Calculated bulk modulus, mean nearest-neighbour distance and shear modulus of crystals that contain nitrogen

Below are the bulk modulus, mean nearest-neighbour distance and shear modulus of 8 crystals that contain nitrogen, obtained from r2SCAN+D3(BJ)-ATM calculations in the unnamed code.

```
crystal     structure  bulk modulus (GPa)  mean nearest-neighbour distance (Å)  shear modulus (GPa)
Zr2CN          P4/mmm              252.78                               2.3169               184.07
YScInN3          Imm2              187.50                               2.2925               112.72
ZrN         rock salt              268.99                               2.2883               162.49
Hf3MoN4          Cmmm              290.52                               2.2098               169.83
AlGaIn4N6          Cm              160.75                               2.0103                71.84
AlIn2N3            Cm              163.15                               1.9954                73.94
MgZn2Si3N6       P31m              182.89                               1.7720               100.38
ZnSiN2           P3m1              192.36                               1.7719               102.83
```

The smallest mean nearest-neighbour distance, 1.7719 Å, belongs to ZnSiN2, and the largest, 2.3169 Å, to Zr2CN. Crystals with a higher shear modulus tend to have a larger mean nearest-neighbour distance as well. ZnSiN2 is an exception: its shear modulus is higher than that of AlGaIn4N6 (102.83 GPa against 71.84 GPa), yet its mean nearest-neighbour distance is smaller (1.7719 Å against 2.0103 Å). These calculations say nothing about whether each crystal can be made. Some of them exist only on paper.